**A computational survey of formation energy, net spin moment per atom and volume per atom in crystals of two elements**

The formation energy, net spin moment per atom and volume per atom of 17 crystals of two elements were determined by r2SCAN calculations in VASP and are presented below.

| crystal | structure | formation energy (eV/atom) | net moment per atom (μB) | volume per atom (Å³) |
|---|---|---|---|---|
| Mn3Si | Cu3Au type | -0.15 | 2.17 | 12.6 |
| CoPt | CsCl type | -0.05 | 1.23 | 13.8 |
| Co2Ni | Cm | -0.02 | 1.44 | 10.6 |
| Mn3Sn | Cu3Au type | 0.00 | 2.82 | 16.7 |
| CoNi | NiAs type | 0.00 | 1.24 | 10.6 |
| FeNi | WC type | 0.02 | 1.69 | 11.1 |
| Co5Pd3 | Amm2 | 0.02 | 1.36 | 12.5 |
| FeNi | CsCl type | 0.04 | 1.89 | 11.4 |
| NiPd | CsCl type | 0.06 | 0.57 | 13.0 |
| CoCu | NiAs type | 0.11 | 0.91 | 11.3 |
| CoRu3 | Pmm2 | 0.13 | 0.27 | 12.9 |
| NiPt2 | fluorite | 0.14 | 0.70 | 15.6 |
| CoCu3 | Fm-3m | 0.15 | 0.48 | 11.6 |
| FeRu7 | Fm-3m | 0.15 | 0.25 | 13.4 |
| CoRu | NiAs type | 0.22 | 1.12 | 12.5 |
| Co2Sn | P6_3/mmc | 0.28 | 0.79 | 13.8 |
| AuIr | CsCl type | 0.64 | 0.50 | 16.0 |

Crystals with a higher formation energy tend to have a smaller net spin moment per atom. This tendency is not without exceptions. Although FeNi (CsCl type) has the higher formation energy (0.04 eV/atom against -0.05 eV/atom for CoPt), its net spin moment per atom of 1.89 μB is larger than that of CoPt, 1.23 μB. Similarly, Co2Sn and CoRu3 depart from the trend: although the formation energy of Co2Sn is higher (0.28 eV/atom compared with 0.13 eV/atom), its net spin moment per atom is larger (0.79 μB versus 0.27 μB). Separating the 3 crystals that contain ruthenium from the rest gives mean net spin moment per atom values of 0.55 μB and 1.27 μB, respectively. The net spin moment per atom ranges from 0.25 μB for FeRu7 to 2.82 μB for Mn3Sn.